The table below holds 12 crystals of space group I4/mmm. Its columns give the elastic constant C33 and longitudinal speed of sound. The values come from calculations with PBEsol in the unnamed plane-wave code. Note the difference in origin: the mean atomic mass is set by the formula, while the other values are calculated.

| crystal | C33 (GPa) | mean atomic mass (u) | longitudinal speed of sound (km/s) |
|---|---|---|---|
| V7Fe | 337 | 51.6 | 6.448 |
| HfH2 | 184 | 60.2 | 4.140 |
| Nb5W2 | 314 | 118.9 | 5.016 |
| Al4Co2AgRu | 228 | 54.3 | 6.564 |
| Zr3RuN4 | 627 | 53.8 | 7.353 |
| Ti6Ta | 153 | 66.9 | 4.828 |
| Nb4CN2 | 556 | 58.8 | 7.799 |
| Sr2Ti2P2OF2 | 103 | 43.0 | 5.962 |
| HfTi2C3 | 549 | 51.7 | 7.926 |
| Pb3SeS2 | 144 | 127.4 | 3.539 |
| TaPd3 | 348 | 125.1 | 5.181 |
| Ba8Bi4H2O | 66 | 130.2 | 3.093 |

HfTi2C3 has the highest longitudinal speed of sound here, 7.926 km/s. Ba8Bi4H2O has the lowest, 3.093 km/s. The longitudinal speed of sound and the elastic constant C33 tend to go together. A higher longitudinal speed of sound mostly comes with a higher elastic constant C33. Al4Co2AgRu and TaPd3 do not fit the tendency. Al4Co2AgRu has a higher longitudinal speed of sound (6.564 km/s, against 5.181 km/s for TaPd3). Its elastic constant C33 is lower all the same (228 GPa, against 348 GPa).